Crystals of space group Cmm2 that contain oxygen and their calculated band gap, volume per atom, formation energy and net spin moment per atom

Calculations with PBE in Quantum ESPRESSO 7.5 have given us the band gap, volume per atom, formation energy and net spin moment per atom of 6 crystals of space group Cmm2 that contain oxygen, which are set out in the table below. The calculations do not establish that all of these crystals can be made, and some of them are purely hypothetical.

<table>
<tr><th>crystal</th><th>band gap (eV)</th><th>volume per atom (Å³)</th><th>formation energy (eV/atom)</th><th>net moment per atom (μB)</th></tr>
<tr><td>Ti2NbVO8</td><td>0.000</td><td>10.92</td><td>-2.76</td><td>0.17</td></tr>
<tr><td>HfTiTaNbO8</td><td>0.000</td><td>12.00</td><td>-2.90</td><td>0.16</td></tr>
<tr><td>HfTiNb2O8</td><td>0.000</td><td>11.95</td><td>-2.86</td><td>0.16</td></tr>
<tr><td>HfTiTa2O8</td><td>0.000</td><td>12.03</td><td>-2.93</td><td>0.16</td></tr>
<tr><td>NbVW2O8</td><td>0.000</td><td>11.24</td><td>-2.17</td><td>0.13</td></tr>
<tr><td>HfTiV2O8</td><td>0.000</td><td>10.94</td><td>-2.76</td><td>0.17</td></tr>
</table>

The volume per atom ranges from 10.92 Å³ for Ti2NbVO8 up to 12.03 Å³ for HfTiTa2O8. In most cases, the crystals whose volume per atom is larger are those whose formation energy is lower. Against this trend, NbVW2O8 combines a larger volume per atom than Ti2NbVO8 (11.24 Å³ versus 10.92 Å³) with a formation energy that is higher (-2.17 eV/atom versus -2.76 eV/atom). Taking the mean volume per atom separately, we obtain 11.03 Å³ for the 3 crystals that contain vanadium and 11.99 Å³ for all others.